The table below lists the change in volume per atom, substitution energy, maximum atomic spin moment and density of states near the Fermi level of 8 point defects in crystals that contain iron, all calculated with PBEsol in the unnamed plane-wave code.

```
crystal   crystal structure                      defect  change in volume (%)  substitution energy (eV)  max. spin moment of an atom (μB)  DOS within 0.4 eV of the Fermi level (states/eV per atom)
Fe3Sn              P6_3/mmc  Al-doped, cell of 24 atoms                -2.090                    -0.659                               2.2                                                      0.751
GaFe3              P6_3/mmc  Ni-doped, cell of 24 atoms                 0.092                    -0.148                               2.3                                                      0.805
Fe2CoGe               F-43m  Al-doped, cell of 32 atoms                -0.132                    -0.429                               2.7                                                      0.640
Fe8Co3Ni              Pm-3m  In-doped, cell of 24 atoms                 2.421                    -0.408                               2.7                                                      0.871
Fe6PdPt              P4/mmm  Ni-doped, cell of 32 atoms                -0.199                    -0.422                               2.7                                                      1.089
Fe2SeO                 Cmmm  Cl-doped, cell of 32 atoms                 2.253                     2.754                               2.7                                                      0.962
GaFeCo2             Heusler  Al-doped, cell of 32 atoms                -0.059                    -0.438                               2.8                                                      0.477
Fe2Co3Ge              P-3m1  Ni-doped, cell of 36 atoms                -0.544                    -0.027                               2.8                                                      0.890
```

The substitution energy ranges from -0.659 eV for Al-doped Fe3Sn up to 2.754 eV for Cl-doped Fe2SeO. In most rows, the substitution energy is higher when the density of states near the Fermi level is higher. This is a tendency rather than a strict rule. Compare Ni-doped Fe6PdPt and Ni-doped GaFe3. Ni-doped Fe6PdPt has the higher density of states near the Fermi level, 1.089 states/eV per atom against 0.805 states/eV per atom. But its substitution energy, -0.422 eV, is lower than the -0.148 eV of Ni-doped GaFe3. Each defect is neutral, and any atom added or removed is exchanged with its pure element.